The table below gives the mean nearest-neighbour distance and surface energy of 9 films with (001) faces, all calculated with SevenNet-l3i5 in SevenNet.

| crystal | crystal structure | film | mean nearest-neighbour distance (Å) | surface energy (J/m²) |
|---|---|---|---|---|
| CuS2(001) | Pa-3 | 5.8 Å | 2.162 | 0.1 |
| SrMoO4(001) | I4_1/a | 6.1 Å | 1.919 | 0.4 |
| SrO(001) | rock salt | 12.8 Å | 2.549 | 0.5 |
| ScAs(001) | rock salt | 16.2 Å | 2.714 | 0.6 |
| RhPSe(001) | P2_13 | 11.6 Å | 2.321 | 0.7 |
| NiSi(001) | P2_13 | 4.5 Å | 2.317 | 0.9 |
| LiGaO2(001) | P4_12_12 | 4.8 Å | 1.843 | 1.3 |
| Hf2Au(001) | I4/mmm | 11.6 Å | 2.921 | 2.0 |
| Ta2C(001) | Pbcn | 8.1 Å | 2.129 | 2.7 |

The surface energy is highest for Ta2C(001) and lowest for CuS2(001), the two values being 2.7 J/m² and 0.1 J/m². Sorting the crystals by surface energy leaves the mean nearest-neighbour distance without any clear pattern.